For 8 films with (100) faces, the band gap, electron affinity and ionisation energy were calculated with PBEsol. The program used was Quantum ESPRESSO 7.5. The table below shows the results.

| crystal | crystal structure | film | band gap (eV) | electron affinity (eV) | ionisation energy (eV) |
|---|---|---|---|---|---|
| Si2GeN4(100) | P2_1/m | 13.5 Å | 1.2 | 5.693 | 6.925 |
| SiGeO4(100) | Cmmm | 15.2 Å | 2.8 | 5.199 | 7.960 |
| AlGa4AsP4(100) | Imm2 | 5.8 Å | 0.2 | 5.095 | 5.341 |
| Zr5Ti5Se2O18(100) | – | 10 Å, Se at the surface | 2.1 | 4.803 | 6.921 |
| TiGeO4(100) | Pmn2_1 | 8.7 Å | 2.2 | 4.297 | 6.480 |
| Ti2O3(100) | Pnma | 3.9 Å | 0.4 | 4.090 | 4.469 |
| AlGaO3(100) | C2/m | 17.5 Å | 3.2 | 3.688 | 6.844 |
| Si2Sn(100) | I4_1/amd | 6.1 Å, H-capped | 0.8 | 3.673 | 4.484 |

The ionisation energy is highest for SiGeO4(100), at 7.960 eV, and lowest for Ti2O3(100), at 4.469 eV. When the crystals are compared by electron affinity, those with a larger electron affinity mostly also have a higher ionisation energy.

The tendency does not hold for AlGa4AsP4(100) and AlGaO3(100). For AlGa4AsP4(100), the electron affinity is 5.095 eV and the ionisation energy is 5.341 eV. For AlGaO3(100), they are 3.688 eV and 6.844 eV. So AlGa4AsP4(100) has the larger electron affinity but the lower ionisation energy. The electron affinity of AlGaO3(100) is 3.688 eV and that of Si2Sn(100) is 3.673 eV, almost the same. Their ionisation energies, 6.844 eV and 4.484 eV, differ clearly.